# Table of degree of spin polarisation near the Fermi level, net spin moment per atom and volume per atom for crystals of space group Cmmm that contain palladium

This table holds calculated degree of spin polarisation near the Fermi level, net spin moment per atom and volume per atom for 8 crystals of space group Cmmm that contain palladium. The method was PBEsol, run in VASP.

```
crystal	degree of spin polarisation (%)	net moment per atom (μB)	volume per atom (Å³)
MnFePdPt	42.4	1.80	13.776
FePd3	61.4	1.02	13.986
CoPd	72.4	1.08	12.661
Fe4Co5Pd	64.4	1.93	11.338
MnPd7	9.1	0.60	14.422
MnPd5	12.7	0.81	14.380
Mn2FePd3	64.0	1.94	13.891
MnCo2Pd5	57.5	1.14	13.521
```

The volume per atom ranges from 11.338 Å³ for Fe4Co5Pd to 14.422 Å³ for MnPd7. Crystals with a higher degree of spin polarisation near the Fermi level mostly have a smaller volume per atom. FePd3 is an exception. Its degree of spin polarisation near the Fermi level is higher than that of MnFePdPt, 61.4 % against 42.4 %. Yet its volume per atom is larger, 13.986 Å³ against 13.776 Å³. Mn2FePd3 and MnCo2Pd5 form another exception. Mn2FePd3 has the higher degree of spin polarisation near the Fermi level, 64.0 % against 57.5 %. Its volume per atom is nonetheless larger, 13.891 Å³ against 13.521 Å³. Fe4Co5Pd and Mn2FePd3 have nearly the same degree of spin polarisation near the Fermi level, 64.4 % and 64.0 %. Their volume per atom differs clearly, 11.338 Å³ against 13.891 Å³. Averaged over the 3 crystals that contain cobalt, the volume per atom is 12.507 Å³. Averaged over the others, it is 14.091 Å³.